**Crystals that contain lead: calculated volumes per atom**

We calculated the volumes per atom for 8 crystals that contain lead and collected the results in the table below. The method was revPBE, and the program was the unnamed code. The mean atomic mass in the table was not a result of the calculations. It followed directly from the chemical formula.

```
crystal                    mean atomic mass (u)  volume per atom (Å³)
PbO2 (fluorite)                           79.73                 13.48
PbZrO3 (cubic perovskite)                 69.28                 14.91
PbSe (CsCl type)                         143.09                 27.81
PbS (rock salt)                          119.63                 27.84
PbS (WC type)                            119.63                 28.25
PbSe (rock salt)                         143.09                 30.86
PbTe (CsCl type)                         167.40                 32.95
PbTe (rock salt)                         167.40                 36.44
```

Of all the crystals, PbTe (rock salt) had the largest volume per atom (36.44 Å³), while PbO2 had the smallest (13.48 Å³). When we sorted the crystals by volume per atom, the mean atomic mass mostly rose along with it: where the volume per atom was larger, the mean atomic mass was usually higher too. Not all crystals followed this. Compared with PbSe (CsCl type), PbS (WC type) had a larger volume per atom, 28.25 Å³ against 27.81 Å³, and still a lower mean atomic mass, 119.63 u against 143.09 u. The mean volume per atom was 31.71 Å³ for the 3 crystals that have the rock-salt structure and 23.48 Å³ for all the others.